## Crystals of space group I4/mmm compared by formation energy, volume per atom and maximum atomic spin moment

For 17 crystals of space group I4/mmm, the table gives the formation energy, volume per atom and maximum atomic spin moment as calculated with PBE in VASP 6.6.1.

| crystal | formation energy (eV/atom) | volume per atom (Å³) | max. spin moment of an atom (μB) |
|---|---|---|---|
| V4Ni4Si5B2 | −0.343 | 11.48 | 0.0 |
| V4Ni4Si5P2 | −0.479 | 12.25 | 0.0 |
| Co3Pd2 | 0.032 | 12.77 | 1.9 |
| Ti4Co4Si7 | −0.759 | 12.84 | 0.0 |
| Ta4Fe4Si7 | −0.566 | 13.11 | 0.0 |
| V4Ga7Fe4 | −0.094 | 13.85 | 1.8 |
| ScMn5Sn2C2 | −0.070 | 13.99 | 3.1 |
| YZn8Ni4 | −0.305 | 14.22 | 0.0 |
| Cr4Ga2Pd4Si5 | −0.146 | 14.74 | 2.6 |
| Zr4Cr4Si7 | −0.637 | 15.02 | 0.0 |
| Sc2Hf2Co4Ge7 | −0.590 | 15.20 | 0.0 |
| Zr4Fe4Ge7 | −0.559 | 15.60 | 1.4 |
| Lu6V6AlCu16 | −0.042 | 15.84 | 1.8 |
| La2Ga10Ni | −0.485 | 19.50 | 0.0 |
| Na2NiO2 | −1.142 | 19.61 | 1.3 |
| CeAl2Ga2 | −0.431 | 19.76 | 0.7 |
| Lu12In3Ni2 | −0.318 | 25.59 | 0.0 |

With 25.59 Å³, Lu12In3Ni2 tops the table in volume per atom, and V4Ni4Si5B2 comes last with 11.48 Å³. We find no clear connection between the volume per atom and the formation energy of these crystals.

Although the volume per atom of Zr4Fe4Ge7 (15.60 Å³) is close to that of Lu6V6AlCu16 (15.84 Å³), the two differ clearly in formation energy, with −0.559 eV/atom and −0.042 eV/atom. Averaged over the 6 crystals that contain silicon, the volume per atom is 13.24 Å³, compared with 16.90 Å³ for the rest.